### Computed formation energy, density and volume per atom for crystals that contain platinum

We calculated the formation energy, density and volume per atom of 7 crystals that contain platinum with PET-OMAD-S as implemented in UPET 0.3.1, and the table that follows reports the values obtained.

| crystal | formation energy (eV/atom) | density (g/cm³) | volume per atom (Å³) |
|---|---|---|---|
| LiGaAgPt (F-43m) | -0.422 | 10.689 | 14.7 |
| In3Pt2 (P-3m1) | -0.475 | 12.301 | 19.8 |
| SrGa3Pt (I4mm) | -0.686 | 8.140 | 20.1 |
| CuPtMo6 (Pm-3) | -0.011 | 11.704 | 14.8 |
| PdPt (C2/m) | -0.038 | 17.008 | 14.7 |
| MgPt (P2_13) | -0.654 | 11.470 | 15.9 |
| AlAgPtRu (F-43m) | -0.145 | 12.293 | 14.6 |

The volume per atom of SrGa3Pt, 20.1 Å³, is the largest in the set, whereas that of AlAgPtRu, 14.6 Å³, is the smallest. A general tendency emerges from the data, in that a smaller volume per atom is usually found in crystals with a higher formation energy. Not all crystals follow the trend, as CuPtMo6 and AlAgPtRu show. The formation energy is higher for CuPtMo6 (-0.011 eV/atom versus -0.145 eV/atom), but the volume per atom of CuPtMo6, 14.8 Å³, is larger than that of AlAgPtRu, 14.6 Å³.